Films with (100) faces: work function, mean nearest-neighbour distance, surface energy and density of states near the Fermi level

We calculated the work function, mean nearest-neighbour distance, surface energy and density of states near the Fermi level of 14 films with (100) faces with PBEsol, using the unnamed plane-wave code. The results are summarized in the table.

| crystal | crystal structure | film | work function (eV) | mean nearest-neighbour distance (Å) | surface energy (J/m²) | DOS within 0.2 eV of the Fermi level (states/eV per atom) |
|---|---|---|---|---|---|---|
| VWO4(100) | Cmmm | 13.2 Å | 4.6 | 1.88 | 0.98 | 0.41 |
| AuSn2(100) | Pbca | 10.4 Å | 4.3 | 2.78 | 0.63 | 0.43 |
| Ag2GeO3(100) | Pmmn | 4.6 Å | 5.3 | 1.88 | 0.78 | 0.46 |
| In(100) | I4/mmm | 13.4 Å | 4.0 | 3.25 | 0.51 | 0.49 |
| GaNiPdAs(100) | Pmn2_1 | 7.0 Å | 4.8 | 2.36 | 1.36 | 0.50 |
| HfTiN(100) | Cmmm | 13.9 Å | 3.6 | 2.11 | 2.31 | 0.61 |
| TiO(100) | C2/m | 5.3 Å | 2.8 | 1.90 | 2.55 | 0.64 |
| Ti3Cr2N5(100) | C2/m | 4.3 Å | 3.8 | 1.88 | 2.83 | 0.69 |
| Hf2TaSi2(100) | P4/mbm | 13.6 Å | 4.0 | 2.56 | 2.88 | 0.70 |
| Y2Ni2Ge(100) | Immm | 8.2 Å | 3.6 | 2.55 | 1.50 | 0.72 |
| YRu2Si2(100) | I4/mmm | 4.1 Å | 4.4 | 2.46 | 2.42 | 0.90 |
| Ta2Ni3(100) | P4/nmm | 6.3 Å | 4.3 | 2.47 | 3.19 | 1.09 |
| FeCo2Ni2(100) | C2/m | 10.6 Å | 4.7 | 2.40 | 2.89 | 1.16 |
| Nb2Mo3(100) | C2/m | 6.5 Å | 4.1 | 2.60 | 3.37 | 1.17 |

Among these crystals, Nb2Mo3(100) has the highest surface energy (3.37 J/m²) and In(100) the lowest (0.51 J/m²). In most cases, a crystal whose density of states near the Fermi level is higher also has a higher surface energy. For In(100) and VWO4(100), the relation is reversed. The density of states near the Fermi level of In(100) is higher (0.49 states/eV per atom against 0.41 states/eV per atom), but its surface energy is lower (0.51 J/m² against 0.98 J/m²).